For 9 crystals that contain magnesium, volume per atom and Young's modulus were calculated with PET-OMat-S+D3(BJ), using UPET. The table gives the results.

```
crystal,structure,volume per atom (Å³),Young's modulus (GPa)
Mg2PbI3Br3,Pm,32.618,21
Mg4Pb2I11Br,Pm,35.255,22
Mg2PbIBr5,Pm,30.340,24
Na2MgSe2,Ibam,24.408,29
MgZnCl4,P2/m,21.662,35
MgCdSe2,R3m,27.272,40
MgS,wurtzite,22.234,45
Mg3Zn3Te2Se4,Cm,26.230,47
Mg2SiSnN4,Ama2,12.234,192
```

- Mostly, the volume per atom is smaller in crystals whose Young's modulus is higher.
- The tendency does not always hold. For Mg3Zn3Te2Se4, the Young's modulus is higher than for MgZnCl4 (47 GPa against 35 GPa), and still its volume per atom is larger (26.230 Å³ against 21.662 Å³).
- Also against the tendency: MgCdSe2 has a higher Young's modulus than Na2MgSe2 (40 GPa and 29 GPa), while its volume per atom is larger (27.272 Å³ and 24.408 Å³).
- Mg2SiSnN4 has the highest Young's modulus in the table, 192 GPa. Mg2PbI3Br3 has the lowest, 21 GPa.